**Densities of states near the Fermi level of crystals of space group I4/mmm**

For this part of the report we calculated the densities of states near the Fermi level of 6 crystals of space group I4/mmm using WC in FLEUR, and the results are collected in the table. The structures we used were relaxed beforehand with a different method, PBE. We did not need any calculation for the mean atomic mass, because it comes straight from the formula.

```
crystal,DOS within 0.2 eV of the Fermi level (states/eV per atom),mean atomic mass (u)
Bi4As,0.66,182
Fe2Pt3,0.69,139
TiAl2Ir,0.81,74
TiAl2Rh,0.87,51
TiAl2Co,0.80,40
TiAl2Ni,1.06,40
```

Crystals with a higher mean atomic mass mostly have a lower density of states near the Fermi level. TiAl2Rh and TiAl2Co depart from this pattern. The mean atomic mass is higher for TiAl2Rh (51 u) than for TiAl2Co (40 u), yet the density of states near the Fermi level of TiAl2Rh, at 0.87 states/eV per atom, is higher than the 0.80 states/eV per atom found for TiAl2Co. Looking at the density of states near the Fermi level, the two ends are TiAl2Ni (1.06 states/eV per atom) and Bi4As (0.66 states/eV per atom). Along TiAl2Co 0.80 states/eV per atom, TiAl2Rh 0.87 states/eV per atom, TiAl2Ir 0.81 states/eV per atom, where one element moves down its group of the periodic table, the density of states near the Fermi level changes direction rather than rising or falling throughout.